Surface energy, mean nearest-neighbour distance, band gap and work function across films that contain aluminium

The table below lists the surface energy, mean nearest-neighbour distance, band gap and work function of 6 films that contain aluminium, calculated with PBE in VASP.

| crystal | crystal structure | film | surface energy (J/m²) | mean nearest-neighbour distance (Å) | band gap (eV) | work function (eV) |
|---|---|---|---|---|---|---|
| Al4Ni(001) | I4/m | 3.9 Å | 0.95 | 2.543 | 0.0 | 4.2 |
| KLaAl8(010) | C2/m | 6.6 Å | 0.81 | 2.813 | 0.0 | 3.7 |
| Al5Ag(100) | C2/m | 14.1 Å | 0.82 | 2.841 | 0.0 | 4.0 |
| Al3InCu2(110) | Fmm2 | 6.5 Å | 0.84 | 2.572 | 0.0 | 4.4 |
| TaAl3(100) | I4/mmm | 5.8 Å | 1.99 | 2.723 | 0.0 | 4.4 |
| AlNiCu(010) | Imm2 | 8.3 Å | 1.81 | 2.462 | 0.0 | 4.3 |

At the two ends of the surface energy range stand TaAl3(100), at the top with 1.99 J/m², and KLaAl8(010), at the bottom with 0.81 J/m². In this set, a larger work function generally comes with a higher surface energy, although the relation is not strict. The rule does not hold for every pair. Although Al3InCu2(110) has the larger work function (4.4 eV, compared with 4.3 eV for AlNiCu(010)), its surface energy of 0.84 J/m² is lower than the 1.81 J/m² of AlNiCu(010).